**Crystals that contain scandium and their calculated band gap, formation energy and volume per atom**

Listed below are the band gap, formation energy and volume per atom of 10 crystals that contain scandium, as calculated using PBE and the unnamed code. The mean atomic mass listed in the table follows from the composition and requires no calculation.

| crystal | band gap (eV) | mean atomic mass (u) | formation energy (eV/atom) | volume per atom (Å³) |
|---|---|---|---|---|
| NaSc2CuTe4 (P4/mmm) | 0.0 | 85.9 | -0.772 | 25.861 |
| Sc2Ta2AgAu (Cm) | 0.0 | 126.1 | -0.091 | 19.279 |
| ScNb3Re2 (Imm2) | 0.0 | 116.0 | -0.139 | 18.204 |
| ScTaNb2Re2 (Imm2) | 0.0 | 130.7 | -0.144 | 18.127 |
| KScZr2O6 (P4/mmm) | 1.7 | 36.2 | -2.846 | 13.761 |
| YScTa2O8 (P2) | 4.2 | 52.0 | -3.207 | 12.501 |
| Y2ScAl2In3N8 (Cmm2) | 0.2 | 45.8 | -0.655 | 12.331 |
| ScInO3 (P-3m1) | 0.8 | 41.6 | -2.394 | 12.142 |
| Sc2InN3 (P-3m1) | 1.1 | 41.1 | -1.122 | 11.993 |
| Sc2ZrCoO6 (Fm-3m) | 0.0 | 33.6 | -2.172 | 11.457 |

In general, a higher formation energy is accompanied by a smaller band gap. An exception is Y2ScAl2In3N8: its formation energy (-0.655 eV/atom) is higher than that of Sc2ZrCoO6 (-2.172 eV/atom), yet its band gap (0.2 eV) is larger than that of Sc2ZrCoO6 (0.0 eV). Those 4 crystals that contain oxygen show a mean band gap of 1.7 eV, whereas the others show 0.2 eV.